### Table of calculated surface energy and mean nearest-neighbour distance: films that contain lead

We calculate the surface energy and mean nearest-neighbour distance of 8 films that contain lead with SevenNet-0, using SevenNet 0.13.0, and collect the values in the table below.

```json
[
  {"crystal": "Pb2SeS(11-20)", "crystal structure": "R-3m", "film": "8.6 Å", "surface energy (J/m²)": 0.2, "mean nearest-neighbour distance (Å)": 2.781},
  {"crystal": "Sc2Pb(10-10)", "crystal structure": "P6_3/mmc", "film": "13.3 Å", "surface energy (J/m²)": 1.0, "mean nearest-neighbour distance (Å)": 3.030},
  {"crystal": "RhPb(10-10)", "crystal structure": "P6/mmm", "film": "6.5 Å", "surface energy (J/m²)": 1.1, "mean nearest-neighbour distance (Å)": 2.746},
  {"crystal": "Pb3Se2S(010)", "crystal structure": "Immm", "film": "9.1 Å", "surface energy (J/m²)": 0.2, "mean nearest-neighbour distance (Å)": 2.969},
  {"crystal": "SiPb(10-10)", "crystal structure": "wurtzite", "film": "3.8 Å", "surface energy (J/m²)": 0.4, "mean nearest-neighbour distance (Å)": 2.715},
  {"crystal": "TaPbSe2(11-20)", "crystal structure": "P-6m2", "film": "3.5 Å", "surface energy (J/m²)": 0.7, "mean nearest-neighbour distance (Å)": 2.674},
  {"crystal": "Mg2Pb(110)", "crystal structure": "antifluorite", "film": "14.7 Å", "surface energy (J/m²)": 0.5, "mean nearest-neighbour distance (Å)": 2.974},
  {"crystal": "BaPbS2(11-20)", "crystal structure": "R-3m", "film": "8.7 Å", "surface energy (J/m²)": 0.4, "mean nearest-neighbour distance (Å)": 2.804}
]
```

TaPbSe2(11-20) marks the lower end of the mean nearest-neighbour distance values with 2.674 Å, and Sc2Pb(10-10) the upper end with 3.030 Å. In this table, the surface energy and the mean nearest-neighbour distance show no clear relation.